Calculated longitudinal speed of sound, shear modulus, transverse speed of sound and refractive index of crystals that contain niobium

In this example we computed the longitudinal speed of sound, shear modulus, transverse speed of sound and refractive index of 7 crystals that contain niobium. Every calculation used PBEsol and was run in VASP.

| crystal | structure | longitudinal speed of sound (km/s) | shear modulus (GPa) | transverse speed of sound (km/s) | long-wavelength refractive index |
|---|---|---|---|---|---|
| NbAlO4 | Pbcn | 8.863 | 117.5 | 4.81 | 2.350 |
| ScNbO4 | Cmmm | 8.236 | 92.2 | 4.41 | 2.414 |
| Sc2TaNbO8 | Immm | 7.521 | 93.8 | 4.03 | 2.364 |
| Cs2NbSbO6 | Fm-3m | 6.742 | 114.9 | 4.07 | 2.434 |
| NbAlPb2O6 | Fm-3m | 5.983 | 95.7 | 3.31 | 2.619 |
| NbVBi2O8 | I-4m2 | 5.117 | 34.1 | 2.31 | 2.348 |
| NbAg3Te2S2 | Cmm2 | 2.954 | 14.1 | 1.62 | 2.610 |

Of all the crystals, NbAlO4 had the highest longitudinal speed of sound (8.863 km/s), while NbAg3Te2S2 had the lowest (2.954 km/s). As a rule, a higher longitudinal speed of sound went along with a higher transverse speed of sound in this table. The rule was a tendency, and it had exceptions. The trend breaks for Sc2TaNbO8 and Cs2NbSbO6. Although the longitudinal speed of sound of Sc2TaNbO8 is higher (7.521 km/s, compared with 6.742 km/s for Cs2NbSbO6), the transverse speed of sound of Sc2TaNbO8 is lower (4.03 km/s, compared with 4.07 km/s).